Calculated Young's modulus and volume per atom of crystals that contain silicon

The values in the table come from r2SCAN calculations in VASP and give the Young's modulus and volume per atom of 10 crystals that contain silicon.

<table>
<tr><th>crystal</th><th>Young's modulus (GPa)</th><th>volume per atom (Å³)</th></tr>
<tr><td>Si2GeSn (Fmm2)</td><td>98</td><td>25.4</td></tr>
<tr><td>SiGe3C4 (P-43m)</td><td>396</td><td>11.6</td></tr>
<tr><td>TiWSiC3 (P3m1)</td><td>145</td><td>12.1</td></tr>
<tr><td>Si3Sn (Cmcm)</td><td>130</td><td>23.4</td></tr>
<tr><td>ZrSiGeSnO8 (I-4m2)</td><td>244</td><td>11.3</td></tr>
<tr><td>Ga4Si2SeS (I-4)</td><td>99</td><td>22.3</td></tr>
<tr><td>TaSi2 (P6/mmm)</td><td>140</td><td>14.5</td></tr>
<tr><td>GaInCdSiAs4 (I-4)</td><td>92</td><td>24.7</td></tr>
<tr><td>Si3Ge5 (P-43m)</td><td>150</td><td>21.7</td></tr>
<tr><td>HfSi2SnO8 (Cmmm)</td><td>363</td><td>10.0</td></tr>
</table>

Where the Young's modulus is higher, the volume per atom is mostly smaller. Compared with GaInCdSiAs4, Si2GeSn has a higher Young's modulus, 98 GPa against 92 GPa, but a volume per atom that is larger, 25.4 Å³ against 24.7 Å³.